**Calculated lattice parameter a, band gap and density of crystals of space group P-4m2**

For 11 crystals of space group P-4m2, the lattice parameter a, band gap and density were calculated with WC, using GPAW. The results are given in the table below. The mean atomic mass column follows from the chemical formula and does not depend on the calculations.

```json
[
  {"crystal": "Zr3HfO8", "mean atomic mass (u)": 48.35, "a (Å)": 3.58, "band gap (eV)": 4.1, "density (g/cm³)": 7.298},
  {"crystal": "GaAlN2", "mean atomic mass (u)": 31.18, "a (Å)": 3.17, "band gap (eV)": 2.7, "density (g/cm³)": 4.634},
  {"crystal": "Zn2SeS", "mean atomic mass (u)": 60.45, "a (Å)": 3.89, "band gap (eV)": 1.5, "density (g/cm³)": 4.843},
  {"crystal": "KInSe2", "mean atomic mass (u)": 77.97, "a (Å)": 4.19, "band gap (eV)": 0.8, "density (g/cm³)": 3.788},
  {"crystal": "Cd2SeS", "mean atomic mass (u)": 83.96, "a (Å)": 4.21, "band gap (eV)": 0.7, "density (g/cm³)": 5.304},
  {"crystal": "Hg2SeS", "mean atomic mass (u)": 128.05, "a (Å)": 4.26, "band gap (eV)": 0.0, "density (g/cm³)": 7.767},
  {"crystal": "AlGaBi2", "mean atomic mass (u)": 128.67, "a (Å)": 4.50, "band gap (eV)": 0.0, "density (g/cm³)": 6.702},
  {"crystal": "Si7C", "mean atomic mass (u)": 26.08, "a (Å)": 3.64, "band gap (eV)": 0.0, "density (g/cm³)": 2.503},
  {"crystal": "Ge3Pb", "mean atomic mass (u)": 106.27, "a (Å)": 4.22, "band gap (eV)": 0.0, "density (g/cm³)": 6.528},
  {"crystal": "InCuSe2", "mean atomic mass (u)": 84.08, "a (Å)": 4.10, "band gap (eV)": 0.0, "density (g/cm³)": 5.780},
  {"crystal": "SiGe2Sn", "mean atomic mass (u)": 73.01, "a (Å)": 4.12, "band gap (eV)": 0.0, "density (g/cm³)": 4.901}
]
```

The lattice parameter a and the mean atomic mass mostly move in the same direction. A crystal with a larger lattice parameter a usually also has a higher mean atomic mass. One exception: KInSe2 has a larger lattice parameter a than InCuSe2 (4.19 Å against 4.10 Å), while the mean atomic mass of KInSe2 is lower (77.97 u against 84.08 u). Of the crystals in the table, AlGaBi2 has the largest lattice parameter a, at 4.50 Å, and GaAlN2 has the smallest, at 3.17 Å.

WC generally underestimates band gaps compared with measurement.